Table of effective electron mass, refractive index and effective hole mass for crystals that contain selenium

I ran r2SCAN+D4 calculations in the unnamed code for 6 crystals that contain selenium and collected their effective electron mass, refractive index and effective hole mass in the table below. Before these calculations, all structures had been relaxed with r2SCAN.

| crystal | structure | electron mass (mₑ) | long-wavelength refractive index | hole mass (mₑ) |
|---|---|---|---|---|
| CuAg2SeC3S2N3 | Cm | 0.54 | 1.9 | 0.72 |
| CuAg2Se2C3SN3 | Cm | 0.53 | 2.0 | 0.67 |
| CuAg2Se3C3N3 | Cm | 0.47 | 2.0 | 0.60 |
| Li2In2SeS3 | C2 | 0.30 | 2.2 | 0.62 |
| AlGaCdSe4 | I-4 | 0.19 | 2.4 | 0.97 |
| BeCd2Se3 | Cc | 0.15 | 2.5 | 0.42 |

Sorting the table by effective electron mass puts most crystals in roughly the reverse order by refractive index, so a larger effective electron mass usually means a lower refractive index. Crystals that contain carbon (3 of them) average 2.0 in refractive index, while the remaining ones average 2.4. I find the highest refractive index for BeCd2Se3, 2.5, and the lowest refractive index for CuAg2SeC3S2N3, 1.9.